**Young's modulus and effective electron mass of crystals that contain iodine**

For 16 crystals that contain iodine I computed the Young's modulus and effective electron mass with PBEsol in GPAW, and the results are collected in the table below.

| crystal | structure | Young's modulus (GPa) | electron mass (mₑ) |
|---|---|---|---|
| NaAg3I4 | P-43m | 10.8 | 0.21 |
| CsBaI3 | cubic perovskite | 12.5 | 0.37 |
| Cs2NaI3 | P-3m1 | 12.9 | 0.32 |
| Cs2PtI6 | Fm-3m | 15.5 | 0.32 |
| CsSrI3 | cubic perovskite | 17.1 | 0.33 |
| Rb2SnPbI6 | P4/mmm | 19.6 | 0.10 |
| CsPbI3 | cubic perovskite | 19.8 | 0.15 |
| Cs3I2Br | C2/m | 19.9 | 0.28 |
| Cs2CdPbI6 | Fm-3m | 20.6 | 0.20 |
| CuAg3I4 | P-43m | 21.3 | 0.15 |
| CsGeI3 | R3m | 22.6 | 0.12 |
| SrLi4Se2I2 | P4/mmm | 27.8 | 0.56 |
| RbSr2AsI2 | P-6m2 | 33.2 | 0.22 |
| Ag3IBr2 | I4/mmm | 33.6 | 0.18 |
| Li8I7Cl | Fm-3m | 34.1 | 0.40 |
| MgAlSe2I | P2/m | 44.5 | 0.19 |

The Young's modulus spans from 10.8 GPa for NaAg3I4 up to 44.5 GPa for MgAlSe2I. The Young's modulus does not follow the effective electron mass in any clear way in this set.